## A table of maximum gap near the Fermi level and maximum atomic spin moment for nitrogen interstitials in crystals that contain nitrogen

Here we look at 6 nitrogen interstitials in crystals that contain nitrogen. For each one, the table gives the maximum gap near the Fermi level and maximum atomic spin moment as calculated with PBE using VASP. These calculations start from structures that had already been relaxed with PBEsol.

<table>
<tr><th>crystal</th><th>crystal structure</th><th>defect</th><th>max. gap near the Fermi level (eV)</th><th>max. spin moment of an atom (μB)</th></tr>
<tr><td>ScAlN2</td><td>P4/mmm</td><td>N interstitial, cell of 33 atoms</td><td>0.33</td><td>0.2</td></tr>
<tr><td>Si3Ge3N8</td><td>R3</td><td>N interstitial, cell of 29 atoms</td><td>0.94</td><td>0.3</td></tr>
<tr><td>Ge3N4</td><td>P6_3/m</td><td>N interstitial, cell of 29 atoms</td><td>0.41</td><td>0.3</td></tr>
<tr><td>BC2N</td><td>P222_1</td><td>N interstitial, −0.8% biaxial strain in the (010) plane, cell of 65 atoms</td><td>1.05</td><td>0.4</td></tr>
<tr><td>Si5GeN8</td><td>R-3m</td><td>N interstitial, cell of 29 atoms</td><td>0.55</td><td>0.4</td></tr>
<tr><td>Si2GeN4</td><td>P2_1/m</td><td>N interstitial, cell of 29 atoms</td><td>1.59</td><td>0.5</td></tr>
</table>

Among these crystals, the N interstitial in Si2GeN4 has the largest maximum atomic spin moment (0.5 μB). The smallest value, 0.2 μB, is found for the N interstitial in ScAlN2. One trend stands out: when the maximum gap near the Fermi level is larger, the maximum atomic spin moment is in most cases larger too.

Exceptions do occur, such as the N interstitial in Si3Ge3N8 compared with the N interstitial in Si5GeN8. With 0.94 eV against 0.55 eV, the N interstitial in Si3Ge3N8 has the larger maximum gap near the Fermi level, but its maximum atomic spin moment (0.3 μB) is smaller than that of the N interstitial in Si5GeN8 (0.4 μB). Of the crystals listed, 3 contain silicon. Their mean maximum atomic spin moment is 0.4 μB, while the others have a mean of 0.3 μB.